The table below lists the elastic constant C33 and lattice parameter a of 6 crystals of space group R32 that contain nitrogen, all calculated with SevenNet-l3i5 in SevenNet.

| crystal | C33 (GPa) | a (Å) |
|---|---|---|
| Ta2NbN3 | 810.17 | 5.1276 |
| VCr2N3 | 906.62 | 4.6812 |
| VW2N3 | 664.83 | 4.9411 |
| Ta2WN3 | 790.06 | 5.0251 |
| CrWMoN3 | 674.00 | 4.8991 |
| VMo2N3 | 668.28 | 4.9342 |

We see no clear connection between lattice parameter a and elastic constant C33 across these crystals. Of all entries, VCr2N3 has the smallest lattice parameter a and Ta2NbN3 the largest, at 4.6812 Å and 5.1276 Å respectively.